All values of energy above the bulk, layer spacing, electron affinity and mean nearest-neighbour distance in the table refer to 15 sheets that contain sulfur and were computed with the unnamed code at the r2SCAN+rVV10 level.

| crystal | form | energy above the bulk (J/m²) | layer spacing (Å) | electron affinity (eV) | mean nearest-neighbour distance (Å) |
|---|---|---|---|---|---|
| AgBP2S6 | 2 layers | 0.24 | 6.408 | 4.5 | 2.039 |
| In2SeS | 2 layers | 0.24 | 8.336 | 4.5 | 2.554 |
| CrSBr | 2 layers | 0.25 | 8.002 | 5.4 | 2.428 |
| Nb2S5 | 2 layers | 0.25 | 5.947 | 5.9 | 2.258 |
| MnPS3 | 2 layers | 0.27 | 6.508 | 4.9 | 2.147 |
| SnS2 | 4 layers | 0.27 | 5.976 | 5.2 | 2.571 |
| ZrSnS4 | 3 layers | 0.28 | 5.930 | 6.4 | 2.556 |
| Pt2Sn3S10 | 2 layers | 0.29 | 5.826 | 4.9 | 2.466 |
| Zr3SnS8 | 3 layers | 0.29 | 5.911 | 6.6 | 2.569 |
| Bi4Sb2Te8S | 2 layers | 0.29 | 10.409 | 4.5 | 3.022 |
| TiSnS4 | 2 layers | 0.30 | 5.853 | 6.5 | 2.468 |
| HfS2 | 2 layers | 0.30 | 5.900 | 5.1 | 2.543 |
| MoS2 | 3 layers | 0.38 | 6.211 | 4.4 | 2.403 |
| SnS | 2 layers | 0.53 | 5.606 | 3.3 | 2.597 |
| HgSO4 | 2 layers | 0.85 | 4.758 | 4.9 | 1.596 |

Within this table, the electron affinity and the layer spacing show no clear relation to each other. Of all entries, Zr3SnS8 shows the largest electron affinity, 6.6 eV, and SnS the smallest, 3.3 eV.